Here we have calculated the minimum direct gaps for 13 crystals that contain oxygen, using PBEsol as the method and VASP as the program, and collected the results in a table. We should keep in mind that the mean atomic mass is fixed by the formula and is therefore not a calculated result.

```
crystal              mean atomic mass (u)  minimum direct gap (eV)
CaTaVO6 (F-43m)                      40.9                     0.61
AlWO4 (C2/m)                         45.8                     1.12
Ge2SnO4 (Pbam)                       46.9                     1.92
La8Te3SO8 (P4/mmm)                   82.7                     1.98
YAlCO (P6_3mc)                       36.0                     2.11
Sr3ZrSn2O9 (P4/mmm)                  49.0                     2.23
Zr2HfTiO8 (Cmm2)                     44.7                     2.63
ZrSnO4 (C2)                          45.7                     2.70
HfSi2SnO8 (Imm2)                     40.1                     2.85
Ba3CaTa2O9 (P-3m1)                   63.9                     3.38
HfTiO4 (F-43m)                       48.4                     4.06
KYHf2O6 (Amm2)                       58.1                     4.41
Li2BeSiO4 (Pc)                       14.4                     6.23
```

Knowing the mean atomic mass of a crystal in this table does not tell us much about its minimum direct gap, since the two show no clear relation here. Reading down the column, we find that the minimum direct gap is largest for Li2BeSiO4, at 6.23 eV, and smallest for CaTaVO6, at 0.61 eV.